**Calculated effective electron mass and band gap of crystals that contain titanium**

For 6 crystals that contain titanium, the effective electron mass and band gap were calculated with r2SCAN, using VASP, and are collected in the table below. The structures used here come from an earlier relaxation with PBEsol. Unlike the other columns, the mean atomic mass comes from the formula alone and was not calculated. Whether every crystal here can be made is not something these calculations answer, and some exist only on paper.

```json
[
  {"crystal": "Mg2TiO4 (Imma)", "electron mass (mₑ)": 1.5, "mean atomic mass (u)": 22.9, "band gap (eV)": 3.2},
  {"crystal": "MgTi2ZnO6 (Cm)", "electron mass (mₑ)": 1.5, "mean atomic mass (u)": 28.1, "band gap (eV)": 3.5},
  {"crystal": "TiO2 (P6_222)", "electron mass (mₑ)": 1.2, "mean atomic mass (u)": 26.6, "band gap (eV)": 3.8},
  {"crystal": "TiSn3S8 (R-3m)", "electron mass (mₑ)": 0.5, "mean atomic mass (u)": 55.0, "band gap (eV)": 0.8},
  {"crystal": "Ba2TiPbO6 (P4mm)", "electron mass (mₑ)": 0.4, "mean atomic mass (u)": 62.6, "band gap (eV)": 1.4},
  {"crystal": "ZrTiGe2O6 (P4/mmm)", "electron mass (mₑ)": 0.3, "mean atomic mass (u)": 38.0, "band gap (eV)": 1.4}
]
```

With 3.8 eV, the band gap of TiO2 is the largest in the table. The band gap of TiSn3S8, 0.8 eV, is the smallest. Crystals with a larger band gap tend to have a lower mean atomic mass, though not without exception. The trend does not hold for MgTi2ZnO6 and Mg2TiO4. Although MgTi2ZnO6 has the larger band gap, 3.5 eV compared with 3.2 eV, its mean atomic mass of 28.1 u is higher than that of Mg2TiO4, 22.9 u.